The entries of the following table give the densities of states near the Fermi level of 15 crystals of two elements, as computed with r2SCAN+D3(BJ) in VASP. Before these calculations, the structures were relaxed with a different method, r2SCAN. The mean atomic mass listed in the table is obtained from the formula, not from the calculations.

| crystal | DOS within 0.2 eV of the Fermi level (states/eV per atom) | mean atomic mass (u) |
|---|---|---|
| LiC6 (P6/mmm) | 0.152 | 11.29 |
| LaB6 (Pm-3m) | 0.123 | 29.11 |
| CaSi2 (rutile) | 0.256 | 32.08 |
| Al2Cu (I4/mcm) | 0.317 | 39.17 |
| Al3Cu2 (P-3m1) | 0.216 | 41.61 |
| CsO2 (I4/mmm) | 2.310 | 54.97 |
| LaSi2 (I4_1/amd) | 0.427 | 65.03 |
| Ag2F (CdI2 type) | 0.113 | 78.25 |
| In2Se3 (C2/m) | 0.095 | 93.31 |
| ZnTe (NiAs type) | 0.267 | 96.49 |
| CdAg (CsCl type) | 0.241 | 110.14 |
| AgSn (CsCl type) | 0.335 | 113.29 |
| AgSn (NiAs type) | 0.356 | 113.29 |
| K2Au3 (Immm) | 0.197 | 133.82 |
| LiHg3 (P6_3/mmc) | 0.282 | 152.18 |

The mean atomic mass and the density of states near the Fermi level do not appear to be related in any consistent way for these crystals.